## Data on mean nearest-neighbour distance, density of states near the Fermi level and formation energy for crystals that contain carbon

Listed below are 11 crystals that contain carbon with their mean nearest-neighbour distance, density of states near the Fermi level and formation energy, all calculated with rev-vdW-DF2 in VASP.

```
crystal      structure  mean nearest-neighbour distance (Å)  DOS within 0.2 eV of the Fermi level (states/eV per atom)  formation energy (eV/atom)
Si3Sn2C5           R3m                                1.873                                                       0.14                      0.6599
Nb3CN2          I4/mmm                                2.183                                                       0.46                     -1.0231
PtSnPbC           P3m1                                2.374                                                       0.49                      0.6058
Ti2Si3Sn2C3       P3m1                                2.112                                                       0.56                      0.3184
TaSi2C3           Imm2                                1.822                                                       0.22                      0.2820
GaCBr            P-3m1                                2.077                                                       0.14                     -0.0509
Mo3Sn2Pb2C3       P3m1                                2.328                                                       0.49                      0.4573
Ge3C2             Imm2                                2.089                                                       0.16                      0.6851
Si4Ge4PbC          R3m                                2.311                                                       0.24                      0.3953
Sn3C2             Imm2                                2.306                                                       0.43                      0.9020
AgAuB2C2         P-3m1                                1.969                                                       0.23                      0.3287
```

Across the table, mean nearest-neighbour distance mostly increases along with density of states near the Fermi level, so a higher density of states near the Fermi level tends to mean a larger mean nearest-neighbour distance. Ti2Si3Sn2C3 and Si4Ge4PbC run against this tendency: Ti2Si3Sn2C3 has the higher density of states near the Fermi level of the two (0.56 states/eV per atom against 0.24 states/eV per atom), yet its mean nearest-neighbour distance is smaller (2.112 Å against 2.311 Å). Among all entries, PtSnPbC shows the largest mean nearest-neighbour distance (2.374 Å) and TaSi2C3 the smallest (1.822 Å).